The maximum shift of a host atom, defect formation energy and outward shift of the neighbours given here for 13 titanium vacancies are results of PBEsol calculations carried out with VASP 6.6.1.

| crystal | crystal structure | defect | max. shift of a host atom (Å) | defect formation energy (eV) | mean outward shift of neighbours (Å) |
|---|---|---|---|---|---|
| ZrTi3O8 | Pm | Ti vacancy (site 1 of 3), cell of 23 atoms | 1.518 | 13.906 | -0.2 |
| Ti2AlMo | Heusler | Ti vacancy, cell of 31 atoms | 0.141 | 3.092 | -0.1 |
| TiZn3 | Cu3Au type | Ti vacancy, cell of 31 atoms | 0.055 | 2.176 | -0.1 |
| HfTi2 | P-3m1 | Ti vacancy (next to 3 Hf and 9 Ti), cell of 23 atoms | 0.115 | 2.107 | 0.0 |
| TiAl2 | I4_1/amd | Ti vacancy, cell of 23 atoms | 0.061 | 2.171 | 0.0 |
| TiTaAl6 | Cmmm | Ti vacancy, cell of 31 atoms | 0.124 | 2.312 | 0.0 |
| Ti5NbRu6 | I4/mmm | Ti vacancy (site 1 of 3), cell of 23 atoms | 0.106 | 3.622 | 0.0 |
| MgTiS3 | Cm | Ti vacancy (site 1 of 2), cell of 29 atoms | 1.994 | 5.377 | 0.0 |
| TiN | I4/mmm | Ti vacancy, −1% biaxial strain in the (001) plane, cell of 31 atoms | 0.059 | -0.078 | 0.0 |
| Ti3CN2 | Immm | Ti vacancy (site 1 of 2), cell of 29 atoms | 0.084 | 5.226 | 0.1 |
| HfTi2N3 | P-3m1 | Ti vacancy (site 3 of 3), cell of 47 atoms | 0.089 | 4.030 | 0.1 |
| TiTaO4 | Cmmm | Ti vacancy, cell of 23 atoms | 0.221 | 3.695 | 0.2 |
| HfTi2VO8 | Cmmm | Ti vacancy, cell of 23 atoms | 0.329 | 10.811 | 0.2 |

The Ti vacancy in MgTiS3 has the largest maximum shift of a host atom of the table, 1.994 Å, and the Ti vacancy in TiZn3 the smallest, 0.055 Å. The maximum shift of a host atom mostly increases along with the defect formation energy. An exception is the Ti vacancy in Ti3CN2: its defect formation energy is higher than that of the Ti vacancy in Ti2AlMo (5.226 eV against 3.092 eV), yet its maximum shift of a host atom is smaller (0.084 Å against 0.141 Å). The tendency is likewise not followed by the Ti vacancy in HfTi2N3 when compared with the Ti vacancy in TiTaAl6. With 4.030 eV against 2.312 eV, the defect formation energy of the Ti vacancy in HfTi2N3 is higher, while its maximum shift of a host atom of 0.089 Å is smaller than the maximum shift of a host atom of 0.124 Å found for the Ti vacancy in TiTaAl6.